Computed surface energy relative to the bulk and H2, electron affinity and band gap for a set of films that contain silicon

We collect here the surface energy relative to the bulk and H2, electron affinity and band gap of 7 films that contain silicon. Each value was computed with PBE using GPAW.

```json
[
  {"crystal": "Si2Ge(100)", "crystal structure": "C2/m", "film": "11.8 Å, H-capped", "surface energy against bulk and H2 (J/m²)": 0.2, "electron affinity (eV)": 3.6, "band gap (eV)": 1.0},
  {"crystal": "SiGe5(100)", "crystal structure": "I-4m2", "film": "4.0 Å, H-capped", "surface energy against bulk and H2 (J/m²)": 0.3, "electron affinity (eV)": 3.1, "band gap (eV)": 1.8},
  {"crystal": "SiGe2Sn(11-20)", "crystal structure": "R3m", "film": "8.3 Å, H-capped", "surface energy against bulk and H2 (J/m²)": 0.2, "electron affinity (eV)": 3.6, "band gap (eV)": 0.9},
  {"crystal": "SiGe(100)", "crystal structure": "Pmma", "film": "9.9 Å, H-capped", "surface energy against bulk and H2 (J/m²)": 0.2, "electron affinity (eV)": 3.4, "band gap (eV)": 1.1},
  {"crystal": "Si3Ge(010)", "crystal structure": "Imm2", "film": "12.9 Å, H-capped", "surface energy against bulk and H2 (J/m²)": 0.2, "electron affinity (eV)": 3.9, "band gap (eV)": 0.6},
  {"crystal": "Si3Sn(10-10)", "crystal structure": "P-3m1", "film": "14.0 Å, H-capped", "surface energy against bulk and H2 (J/m²)": 0.1, "electron affinity (eV)": 4.0, "band gap (eV)": 0.2},
  {"crystal": "SiC(10-10)", "crystal structure": "wurtzite", "film": "5.4 Å, H-capped", "surface energy against bulk and H2 (J/m²)": -0.1, "electron affinity (eV)": 1.6, "band gap (eV)": 3.4}
]
```

Where the band gap is larger, the electron affinity is usually smaller. Si3Sn(10-10) shows the largest electron affinity in the table, with 4.0 eV. SiC(10-10) lies at the other end, with 1.6 eV.